Minimum direct gap and electron affinity of films that contain zinc: calculated values

Calculations with PBEsol+U in VASP 6.6.1 gave the minimum direct gap and electron affinity for 6 films that contain zinc, which are tabulated below. Structural relaxation had been performed beforehand with PBEsol.

```json
[
  {"crystal": "ZnS(110)", "crystal structure": "zinc blende", "film": "9.5 Å", "minimum direct gap (eV)": 2.782, "electron affinity (eV)": 3.542},
  {"crystal": "Zn3SeS2(100)", "crystal structure": "Imm2", "film": "9.6 Å", "minimum direct gap (eV)": 2.530, "electron affinity (eV)": 3.632},
  {"crystal": "Zn2TeSe(11-20)", "crystal structure": "P3m1", "film": "6.2 Å", "minimum direct gap (eV)": 2.298, "electron affinity (eV)": 3.474},
  {"crystal": "MgZnO2(11-20)", "crystal structure": "R-3m", "film": "9.0 Å", "minimum direct gap (eV)": 1.362, "electron affinity (eV)": 3.618},
  {"crystal": "ZnCdSnO4(010)", "crystal structure": "–", "film": "10 Å, Zn at the surface", "minimum direct gap (eV)": 1.105, "electron affinity (eV)": 5.679},
  {"crystal": "Zn3TeS2(10-10)", "crystal structure": "–", "film": "10 Å, Te at the surface", "minimum direct gap (eV)": 1.018, "electron affinity (eV)": 3.462}
]
```

The calculations placed ZnS(110) at the top of the range in minimum direct gap, with 2.782 eV, and Zn3TeS2(10-10) at the bottom, with 1.018 eV. We found no systematic connection between the electron affinity and the minimum direct gap here.